Density of states near the Fermi level and Fermi velocity of crystals of space group R-3m

For 12 crystals of space group R-3m we calculated the density of states near the Fermi level and Fermi velocity with PBE, running FLEUR, and the results are summarised below. Before the calculations, the structures were relaxed using r2SCAN. Unlike the other columns, the mean atomic mass comes straight from the formula rather than from the calculations.

| crystal | DOS within 0.2 eV of the Fermi level (states/eV per atom) | mean atomic mass (u) | mean Fermi velocity (×10⁵ m/s) |
|---|---|---|---|
| ZrTiN2 | 0.40 | 41.8 | 6.63 |
| AlCu | 0.33 | 45.3 | 9.17 |
| AlRu | 0.72 | 64.0 | 4.33 |
| AlAg | 0.34 | 67.4 | 9.43 |
| In2TeN | 0.36 | 92.8 | 7.50 |
| SrGaAg2 | 0.50 | 93.3 | 6.93 |
| Ba2N | 0.62 | 96.2 | 2.80 |
| GaCuTe2 | 0.61 | 97.1 | 6.78 |
| In2TeS | 0.51 | 97.3 | 7.01 |
| Zn2BiBr | 0.30 | 104.9 | 8.01 |
| HgAsSe2 | 0.47 | 108.4 | 7.30 |
| HgPbTe2 | 0.35 | 165.7 | 6.36 |

Crystals with a higher Fermi velocity tend to have a lower density of states near the Fermi level. The tendency does not hold for In2TeS against HgPbTe2: the Fermi velocity is higher for In2TeS (7.01 ×10⁵ m/s against 6.36 ×10⁵ m/s), whereas its density of states near the Fermi level is higher (0.51 states/eV per atom against 0.35 states/eV per atom).

AlAg and Zn2BiBr go against the tendency too. Although the Fermi velocity of AlAg (9.43 ×10⁵ m/s) is higher than that of Zn2BiBr (8.01 ×10⁵ m/s), the density of states near the Fermi level of AlAg (0.34 states/eV per atom) is higher than that of Zn2BiBr (0.30 states/eV per atom). The 3 crystals that contain nitrogen have a mean Fermi velocity of 5.64 ×10⁵ m/s, against 7.26 ×10⁵ m/s for the rest.